## Crystals of space group R3m that contain sulfur and their calculated band gaps

The following table gives band gaps for 14 crystals of space group R3m that contain sulfur. The values were obtained from PBEsol calculations performed with FLEUR MaX-R8.1. All calculations start from geometries previously relaxed with PBE. The mean atomic mass is not a calculated result but follows directly from the chemical formula.

| crystal | band gap (eV) | mean atomic mass (u) |
|---|---|---|
| Cd2TeS | 0.0 | 96.12 |
| InAuTeS | 0.0 | 117.86 |
| Zn2TeS | 0.2 | 72.60 |
| SnPbTeS | 0.2 | 121.39 |
| ZnHgS2 | 0.2 | 82.52 |
| CrAgSeS | 0.5 | 67.72 |
| CuSbSO | 0.6 | 58.34 |
| MgHgS2 | 0.6 | 72.25 |
| CdZnS2 | 1.1 | 60.48 |
| Zn2SeS | 1.2 | 60.45 |
| MgPbS2 | 1.3 | 73.91 |
| Mg2TeS | 1.3 | 52.07 |
| MgCdS2 | 1.7 | 50.21 |
| ZnS | 1.9 | 48.72 |

- In general, the band gap is smaller where the mean atomic mass is higher, although the trend is not strict.
- MgPbS2 and CuSbSO run against this tendency. The mean atomic mass of MgPbS2 is higher (73.91 u against 58.34 u), yet its band gap is larger (1.3 eV against 0.6 eV).
- SnPbTeS and Cd2TeS also do not follow the trend. The mean atomic mass is higher for SnPbTeS (121.39 u) than for Cd2TeS (96.12 u), while the band gap of SnPbTeS (0.2 eV) is larger than that of Cd2TeS (0.0 eV).
- Zn2TeS and MgPbS2 have nearly the same mean atomic mass (72.60 u and 73.91 u) but clearly different values of band gap (0.2 eV and 1.3 eV).

Calculations at the PBEsol level typically yield band gaps below the measured values.